Below are 8 point defects in crystals that contain rubidium, each with its gap between filled and empty levels and maximum atomic spin moment as calculated with PBEsol in VASP. The crystal structures come from a prior relaxation with PBE.

| crystal | crystal structure | defect | gap between filled and empty levels (eV) | max. spin moment of an atom (μB) |
|---|---|---|---|---|
| Rb3NbO8 | I-42m | Rb vacancy (8-fold site), cell of 23 atoms | 0.00 | 0.1 |
| RbAlSiO4 | P6_3 | Rb vacancy, cell of 41 atoms | 0.00 | 0.1 |
| RbBiF6 | R-3 | F interstitial, +2% biaxial strain in the (0001) plane, cell of 25 atoms | 1.11 | 0.5 |
| Rb2CaSnCl6 | R3 | Rb vacancy (site 1 of 2), cell of 29 atoms | 0.21 | 0.3 |
| Rb2TeCl6 | Fm-3m | Cl interstitial, cell of 37 atoms | 0.75 | 0.4 |
| RbKIBr | P4/mmm | I vacancy, cell of 31 atoms | 0.11 | 0.0 |
| RbKAl2Ge2O8 | P3 | 12.5% H | 0.00 | 0.3 |
| RbLuSO | R3m | Rb interstitial, cell of 29 atoms | 0.00 | 0.0 |

Ranking the crystals by gap between filled and empty levels and by maximum atomic spin moment gives broadly similar orders, with a larger gap between filled and empty levels usually meaning a larger maximum atomic spin moment. The I vacancy in RbKIBr departs from this tendency: its gap between filled and empty levels is larger than that of RbKAl2Ge2O8 with 12.5% H (0.11 eV against 0.00 eV), yet its maximum atomic spin moment is smaller (0.0 μB against 0.3 μB). The 4 crystals that contain oxygen have a mean maximum atomic spin moment of 0.1 μB, the others a mean of 0.3 μB.